We calculated the maximum shift of a host atom and outward shift of the neighbours of 7 point defects in crystals that contain calcium. The method was LDA, and the program was VASP 6.6.1.

```
crystal    crystal structure                                                                  defect  max. shift of a host atom (Å)  mean outward shift of neighbours (Å)
Ba2CaWO6                I4/m                               O vacancy (4-fold site), cell of 29 atoms                          0.269                                  0.10
Ba2CaOsO6              Fm-3m                                     Ca-on-Ba antisite, cell of 30 atoms                          0.596                                 −0.03
CaCuO2                P4/mmm                                     Cu-on-Ca antisite, cell of 32 atoms                          0.147                                 −0.01
Ca2Pt3O8                R-3m                                            Ca vacancy, cell of 25 atoms                          0.146                                  0.09
Sr2CaF6                P-3m1                                            Sr vacancy, cell of 35 atoms                          0.175                                  0.15
CaClF                 P4/nmm  Cl vacancy, +0.75% biaxial strain in the (001) plane, cell of 23 atoms                          0.055                                 −0.02
Sr3Ca2O5                C2/m                              Sr vacancy (site 1 of 2), cell of 29 atoms                          0.236                                  0.20
```

The maximum shift of a host atom ranges from 0.055 Å for the Cl vacancy in CaClF to 0.596 Å for the Ca-on-Ba antisite in Ba2CaOsO6. No clear pattern connects the outward shift of the neighbours with the maximum shift of a host atom in this table.